In the table that follows, 13 crystals of three elements are listed together with their density, volume per atom and formation energy. These values were not measured but calculated, with r2SCAN in the unnamed code. The mean atomic mass listed in the table followed from the formula alone, not from the calculations.

```
crystal    structure  mean atomic mass (u)  density (g/cm³)  volume per atom (Å³)  formation energy (eV/atom)
Sc3InN4         C2/m                    38              5.4                11.693                       -1.60
TiAlN          I-4m2                    30              4.2                11.807                       -0.86
LaMnO3          R-3c                    48              6.7                11.969                       -3.02
InMoO4          Cmmm                    46              6.3                12.034                       -1.96
CoNi4Si10       Immm                    38              5.0                12.787                       -0.39
HfSn3O8         C222                    55              6.7                13.746                       -2.27
AgPd2Sn      Heusler                   110             10.9                16.712                       -0.38
Ga4P3N           R3m                    48              4.5                17.975                       -0.36
TiSi3O8        I-42d                    22              2.0                18.402                       -3.05
Mg2ZnSi2        P2/c                    34              3.0                18.979                        0.10
LiMg2P2       I4/mmm                    23              2.0                19.849                       -0.45
Si3Ge3Sn2         Pm                    67              4.6                24.562                        0.12
Zn2TeSe           Cm                    84              5.5                25.540                       -0.69
```

Averaged over the 3 crystals that contain tin, the density came to 7.4 g/cm³, against 4.5 g/cm³ for the remaining crystals. As a tendency, the density increased along with the mean atomic mass across the table.

An exception was found in Si3Ge3Sn2 and InMoO4. Although the mean atomic mass was higher for Si3Ge3Sn2 (67 u) than for InMoO4 (46 u), the density of Si3Ge3Sn2 was lower: 4.6 g/cm³ against 6.3 g/cm³. The heavier atoms of Si3Ge3Sn2 did not make it the denser crystal. Its volume per atom was 24.562 Å³, while that of InMoO4 was 12.034 Å³, and this difference in volume more than made up for the difference in mass.